Crystals of space group Pm: formation energy, volume per atom and Young's modulus

For 12 crystals of space group Pm we tabulate the formation energy, volume per atom and Young's modulus. These are computed results, obtained with PET-MAD-S 1.6 using UPET 0.3.1.

```
crystal       formation energy (eV/atom)  volume per atom (Å³)  Young's modulus (GPa)
Sc2Sb2Te5Se                       -0.861                 31.02                   46.9
Zn3Cd3Te4SeS                      -0.633                 28.99                   49.4
GaIn5Sb3As3                       -0.278                 30.58                   61.0
AlIn5As5P                         -0.407                 26.95                   71.5
Cu4BiP3S4                         -0.254                 19.02                   75.1
MgPdPt2N3F3                       -0.585                 13.08                   84.7
AlGa7Sb4As4                       -0.327                 25.82                   87.0
Si4Ge2SnC                          0.283                 19.48                  127.2
TaSi5Ge4C2                         0.263                 16.32                  145.4
Zr5Hf3Si8                         -0.942                 17.41                  219.2
TiW3Ge8                           -0.037                 15.83                  250.8
ScAl4Ga3N8                        -1.282                 11.25                  257.9
```

- For the Young's modulus, the extremes are ScAl4Ga3N8 (257.9 GPa) and Sc2Sb2Te5Se (46.9 GPa), the former being the highest and the latter the lowest.
- The volume per atom and the Young's modulus tend to move in opposite directions: a larger volume per atom mostly goes with a lower Young's modulus.
- The trend does not hold for Zr5Hf3Si8 and MgPdPt2N3F3. Although the volume per atom of Zr5Hf3Si8 is larger (17.41 Å³ against 13.08 Å³), its Young's modulus of 219.2 GPa is higher than the 84.7 GPa of MgPdPt2N3F3.
- Averaged over the 3 crystals that contain antimony, the Young's modulus is 65.0 GPa. For the remaining crystals it is 142.4 GPa.